Computed density of states near the Fermi level and Fermi velocity for a set of crystals of three elements

This table gives density of states near the Fermi level and Fermi velocity for 12 crystals of three elements. The values are not measured. They were calculated with LDA, using FLEUR. The structures used here are not relaxed with the same method. They were relaxed earlier with PBE+D3(BJ). The column with the mean atomic mass was not calculated. It is obtained from the formula of each crystal.

```
crystal	structure	mean atomic mass (u)	DOS within 0.2 eV of the Fermi level (states/eV per atom)	mean Fermi velocity (×10⁵ m/s)
AuSbS2	P4mm	95.7	0.23	10.5
ZnSnN2	P-6m2	53.0	0.26	2.9
InCuO2	P4mm	52.6	0.30	5.6
TaSbF	P3m1	107.2	0.37	5.9
GaHgO2	P4mm	75.6	0.37	4.2
CdSiN2	P-6m2	42.1	0.48	3.9
InAuO2	P4mm	85.9	0.61	2.3
MgSiN2	P-6m2	20.1	0.62	2.1
TaPF	P3m1	77.0	0.65	3.7
NbSeS	R3m	68.0	0.89	2.3
YZrCl2	R3m	62.8	0.94	1.0
VAsBr	P3m1	68.6	1.02	2.3
```

Of all crystals in the table, VAsBr has the highest density of states near the Fermi level and AuSbS2 the lowest. Crystals with a higher Fermi velocity mostly have a lower density of states near the Fermi level. This is a tendency, not a strict rule. The tendency does not hold for TaSbF and ZnSnN2. For TaSbF, the Fermi velocity is 5.9 ×10⁵ m/s and the density of states near the Fermi level is 0.37 states/eV per atom. For ZnSnN2, they are 2.9 ×10⁵ m/s and 0.26 states/eV per atom. So TaSbF has the higher Fermi velocity but the higher density of states near the Fermi level.